### Results for crystals of space group Cmcm: band gap and mean nearest-neighbour distance

The band gap and mean nearest-neighbour distance of 10 crystals of space group Cmcm were computed at the r2SCAN level with VASP 6.6.1. The table below collects the results.

```
crystal  band gap (eV)  mean nearest-neighbour distance (Å)
NaTaO3            2.91                                2.074
KTaO3             4.65                                2.028
Y2HfO5            4.74                                2.107
C                 3.04                                1.525
MgZr2O5           4.88                                2.028
AlNi              0.00                                2.370
AlMoB             0.00                                2.156
TiCu2             0.00                                2.564
YAg               0.00                                3.021
LiTaO3            4.22                                1.905
```

For LiTaO3 4.22 eV, NaTaO3 2.91 eV, KTaO3 4.65 eV, in which one element moved down its group, the band gap did not follow a single direction. A larger mean nearest-neighbour distance generally went together with a smaller band gap. Against this tendency, the band gap of Y2HfO5 (4.74 eV) was larger than that of C (3.04 eV), even though its mean nearest-neighbour distance was larger (2.107 Å against 1.525 Å).